Here are 17 crystals that contain silicon with their band gaps. The values come from HSE06 calculations run in PySCF. All structures come from an earlier relaxation with PBE. The mean atomic mass is simply taken from each formula and isn't part of the calculated results.

```json
[
  {"crystal": "SiC", "structure": "zinc blende", "band gap (eV)": 2.4, "mean atomic mass (u)": 20},
  {"crystal": "SiC", "structure": "Imm2", "band gap (eV)": 1.2, "mean atomic mass (u)": 20},
  {"crystal": "TiSiO4", "structure": "Cmmm", "band gap (eV)": 2.5, "mean atomic mass (u)": 23},
  {"crystal": "ZnSiN2", "structure": "P3m1", "band gap (eV)": 1.9, "mean atomic mass (u)": 30},
  {"crystal": "Si7Ge", "structure": "P-43m", "band gap (eV)": 1.1, "mean atomic mass (u)": 34},
  {"crystal": "Si5Ge", "structure": "P3m1", "band gap (eV)": 1.2, "mean atomic mass (u)": 36},
  {"crystal": "Si7Sn", "structure": "P-4m2", "band gap (eV)": 0.9, "mean atomic mass (u)": 39},
  {"crystal": "Si2TeS3", "structure": "C2", "band gap (eV)": 2.9, "mean atomic mass (u)": 47},
  {"crystal": "SiGe", "structure": "Imm2", "band gap (eV)": 1.1, "mean atomic mass (u)": 50},
  {"crystal": "Si3Ge3SnC", "structure": "Cm", "band gap (eV)": 0.0, "mean atomic mass (u)": 54},
  {"crystal": "SiGe3", "structure": "P6_3mc", "band gap (eV)": 0.7, "mean atomic mass (u)": 61},
  {"crystal": "SiGe3", "structure": "Cmcm", "band gap (eV)": 0.8, "mean atomic mass (u)": 61},
  {"crystal": "Si2GeSn", "structure": "P-4m2", "band gap (eV)": 0.6, "mean atomic mass (u)": 62},
  {"crystal": "Si2GeSn", "structure": "Pm", "band gap (eV)": 0.6, "mean atomic mass (u)": 62},
  {"crystal": "SiSn", "structure": "wurtzite", "band gap (eV)": 0.7, "mean atomic mass (u)": 73},
  {"crystal": "Si3GeSn4", "structure": "Cm", "band gap (eV)": 0.2, "mean atomic mass (u)": 79},
  {"crystal": "SiGeSn2", "structure": "C2/m", "band gap (eV)": 0.2, "mean atomic mass (u)": 85}
]
```

On the whole, band gap goes down as mean atomic mass goes up: where the mean atomic mass is higher, the band gap tends to be smaller. SiSn and Si3Ge3SnC go against this. SiSn has the higher mean atomic mass of the two (73 u against 54 u), yet its band gap is larger: 0.7 eV against 0.0 eV. The same thing happens with Si2TeS3 and SiC (Imm2). With 47 u, Si2TeS3 has the higher mean atomic mass (against 20 u for SiC (Imm2)), but its band gap is larger: 2.9 eV against 1.2 eV. The band gap runs from 0.0 eV for Si3Ge3SnC up to 2.9 eV for Si2TeS3.